Using GPAW 26.7.0 with PBE, the density, formation energy and lattice parameter a were calculated for each of 13 crystals of space group P-62m that contain silicon, and the table records the results.

| crystal | density (g/cm³) | formation energy (eV/atom) | a (Å) |
|---|---|---|---|
| LiCuSi | 3.848 | -0.11 | 6.0980 |
| CaCuSi | 3.892 | -0.26 | 6.7037 |
| Ti12Si4BC | 4.526 | -0.66 | 6.7601 |
| SiGe5 | 4.655 | 0.03 | 6.9702 |
| ScCuSi | 4.816 | -0.68 | 6.4278 |
| Y10Si3Ge3 | 4.966 | -0.79 | 8.4772 |
| ZnCuSi | 5.945 | 0.16 | 6.2837 |
| Ti3Co3SiGe2 | 6.749 | -0.67 | 6.1645 |
| NbCrSi | 6.807 | -0.51 | 6.6407 |
| Pd2Si | 9.222 | -0.67 | 6.5403 |
| HfRhSi | 10.745 | -1.02 | 6.5181 |
| Co3W3Si2Ge | 12.118 | -0.19 | 6.0554 |
| Pt6Si2Ge | 15.713 | -0.50 | 6.6680 |

- Reading down the column, we found the largest lattice parameter a for Y10Si3Ge3 (8.4772 Å) and the smallest lattice parameter a for Co3W3Si2Ge (6.0554 Å).
- In this table, the lattice parameter a and the density showed no clear relation to each other.
- The crystals LiCuSi and Co3W3Si2Ge had nearly the same lattice parameter a, 6.0980 Å and 6.0554 Å, but clearly different densities, 3.848 g/cm³ and 12.118 g/cm³.